## Notes on crystals of space group Pnma: Poisson's ratio, Young's modulus and transverse speed of sound

This table gives the Poisson's ratio, Young's modulus and transverse speed of sound of 9 crystals of space group Pnma. The values are results of calculations with SevenNet-l3i5 in SevenNet.

| crystal | Poisson's ratio | Young's modulus (GPa) | transverse speed of sound (km/s) |
|---|---|---|---|
| Na2HIO | 0.318 | 12.21 | 1.4 |
| CuAsO | 0.379 | 44.56 | 1.7 |
| BaSO3 | 0.310 | 47.03 | 2.1 |
| CoAs | 0.355 | 134.59 | 2.5 |
| NbReP | 0.417 | 141.06 | 2.1 |
| HfTaSi | 0.327 | 156.35 | 2.2 |
| HfSnO3 | 0.267 | 160.46 | 2.8 |
| ZrSi | 0.281 | 176.52 | 3.5 |
| MgGeO3 | 0.261 | 266.72 | 4.6 |

On the whole, the Young's modulus is higher where the transverse speed of sound is higher. This is a tendency, not a law. CoAs is an exception. Its transverse speed of sound is higher than that of NbReP (2.5 km/s against 2.1 km/s). Yet its Young's modulus, 134.59 GPa, is lower than that of NbReP, 141.06 GPa. The transverse speed of sound spans a range from 1.4 km/s for Na2HIO to 4.6 km/s for MgGeO3.